Calculated electron affinity and minimum direct gap for films that contain tellurium

Here are 15 films that contain tellurium, each with its electron affinity and minimum direct gap. None of these numbers is measured. They come from PBEsol calculations that I ran in VASP.

```json
[
  {"crystal": "BaSrTe2(110)", "crystal structure": "–", "film": "9 Å, Ba at the surface", "electron affinity (eV)": 2.47, "minimum direct gap (eV)": 1.60},
  {"crystal": "TeO2(001)", "crystal structure": "P4_32_12", "film": "11.2 Å", "electron affinity (eV)": 3.06, "minimum direct gap (eV)": 3.02},
  {"crystal": "Mg3HgTe3S(11-20)", "crystal structure": "P3m1", "film": "4.5 Å", "electron affinity (eV)": 3.28, "minimum direct gap (eV)": 2.41},
  {"crystal": "Mg3Te2S(11-20)", "crystal structure": "P3m1", "film": "10.9 Å", "electron affinity (eV)": 3.43, "minimum direct gap (eV)": 2.26},
  {"crystal": "ZnCd4Te4Se(11-20)", "crystal structure": "R3m", "film": "4.5 Å", "electron affinity (eV)": 3.46, "minimum direct gap (eV)": 1.99},
  {"crystal": "Zn4TeS3(11-20)", "crystal structure": "P3m1", "film": "7.8 Å", "electron affinity (eV)": 3.52, "minimum direct gap (eV)": 2.03},
  {"crystal": "Pb3TeSeS(100)", "crystal structure": "I4mm", "film": "4.4 Å", "electron affinity (eV)": 3.56, "minimum direct gap (eV)": 1.37},
  {"crystal": "Zn5TeSe3S(010)", "crystal structure": "Imm2", "film": "8.0 Å", "electron affinity (eV)": 3.76, "minimum direct gap (eV)": 1.52},
  {"crystal": "PbTe(001)", "crystal structure": "–", "film": "10 Å, Pb at the surface", "electron affinity (eV)": 3.77, "minimum direct gap (eV)": 0.76},
  {"crystal": "ZnGa2TeS3(101)", "crystal structure": "–", "film": "9 Å, Te at the surface", "electron affinity (eV)": 3.92, "minimum direct gap (eV)": 1.52},
  {"crystal": "Zn3Hg2TeS4(11-20)", "crystal structure": "–", "film": "8 Å, Te at the surface", "electron affinity (eV)": 4.01, "minimum direct gap (eV)": 1.52},
  {"crystal": "LiSbTe2(11-20)", "crystal structure": "R-3m", "film": "8.5 Å", "electron affinity (eV)": 4.06, "minimum direct gap (eV)": 0.95},
  {"crystal": "GeSnTeSe(11-20)", "crystal structure": "R3m", "film": "8.3 Å", "electron affinity (eV)": 4.10, "minimum direct gap (eV)": 0.69},
  {"crystal": "Pb4Te2SeS(010)", "crystal structure": "C2/m", "film": "11.0 Å", "electron affinity (eV)": 4.33, "minimum direct gap (eV)": 0.34},
  {"crystal": "Hg6Te5Se(010)", "crystal structure": "Cm", "film": "13.7 Å", "electron affinity (eV)": 4.65, "minimum direct gap (eV)": 0.22}
]
```

If I sort the table by electron affinity, Hg6Te5Se(010) comes out on top at 4.65 eV and BaSrTe2(110) at the bottom at 2.47 eV. Crystals with a larger electron affinity mostly turn out to have a smaller minimum direct gap. The rule does not hold for Mg3Te2S(11-20) compared with BaSrTe2(110). Its electron affinity is larger (3.43 eV versus 2.47 eV), but its minimum direct gap is larger (2.26 eV versus 1.60 eV). Averaging the electron affinity gives 3.98 eV for the 6 crystals that contain selenium and 3.50 eV for all the others.